Calculated mean nearest-neighbour distance, net spin moment per atom and formation energy for crystals of space group R-3m

We use VASP 6.6.1 to calculate, with PBEsol, the mean nearest-neighbour distance, net spin moment per atom and formation energy of 10 crystals of space group R-3m. The table collects the results. These calculations do not show which of the crystals can actually be made, and some are known only on paper.

<table>
<tr><th>crystal</th><th>mean nearest-neighbour distance (Å)</th><th>net moment per atom (μB)</th><th>formation energy (eV/atom)</th></tr>
<tr><td>Zr2HfCrF12</td><td>2.020</td><td>0.192</td><td>-3.23</td></tr>
<tr><td>ErTaS2O2</td><td>2.263</td><td>0.453</td><td>-2.03</td></tr>
<tr><td>Na2VMn3O8</td><td>1.970</td><td>0.701</td><td>-1.89</td></tr>
<tr><td>RbGdSe2</td><td>3.017</td><td>1.750</td><td>-1.75</td></tr>
<tr><td>InCo3BiS2</td><td>2.301</td><td>0.118</td><td>-0.35</td></tr>
<tr><td>Co4SiGe</td><td>2.256</td><td>0.209</td><td>-0.08</td></tr>
<tr><td>CoNiSe2</td><td>2.248</td><td>0.121</td><td>-0.02</td></tr>
<tr><td>Fe2Ni3</td><td>2.457</td><td>1.371</td><td>0.00</td></tr>
<tr><td>CoNi</td><td>2.439</td><td>1.109</td><td>0.01</td></tr>
<tr><td>LaSm</td><td>3.608</td><td>3.202</td><td>0.01</td></tr>
</table>

Crystals with a larger net spin moment per atom mostly have a larger mean nearest-neighbour distance as well. Na2VMn3O8 and InCo3BiS2 break the tendency. The net spin moment per atom is larger for Na2VMn3O8 (0.701 μB, against 0.118 μB), while the mean nearest-neighbour distance is smaller for Na2VMn3O8 (1.970 Å, against 2.301 Å). The mean net spin moment per atom comes to 0.389 μB for the 4 crystals that contain cobalt, against 1.278 μB for the rest. We find the largest net spin moment per atom for LaSm, at 3.202 μB, and the smallest net spin moment per atom for InCo3BiS2, at 0.118 μB.